Elastic constant C44, elastic constant C11 and elastic constant C13 of crystals of space group I4_1/amd

I calculated the elastic constant C44, elastic constant C11 and elastic constant C13 of 10 crystals of space group I4_1/amd with PET-MAD-S 1.6 in UPET, and the results are in the table below.

| crystal | C44 (GPa) | C11 (GPa) | C13 (GPa) |
|---|---|---|---|
| SiO2 | 173.40 | 497 | 144 |
| HfO2 | 15.27 | 355 | 137 |
| ScInN2 | 143.16 | 326 | 135 |
| ZrO2 | 0.25 | 313 | 136 |
| NbCu | 35.34 | 172 | 95 |
| CaWO4 | 26.86 | 154 | 47 |
| SrWO4 | 21.32 | 128 | 38 |
| La2BiTe | 10.37 | 117 | 15 |
| WPbO4 | 12.78 | 113 | 46 |
| BaLi4P2 | 8.26 | 69 | 12 |

- SiO2 has the highest elastic constant C11 in the table, 497 GPa, and BaLi4P2 the lowest, 69 GPa.
- Crystals with a higher elastic constant C13 mostly have a higher elastic constant C11 as well.
- ZrO2 and ScInN2 go against this. The elastic constant C13 of ZrO2 is higher (136 GPa against 135 GPa), but its elastic constant C11 is lower than that of ScInN2 (313 GPa against 326 GPa).
- If you separate the 3 crystals that contain tungsten from the others, the mean elastic constant C11 comes to 132 GPa for them and 264 GPa for the rest.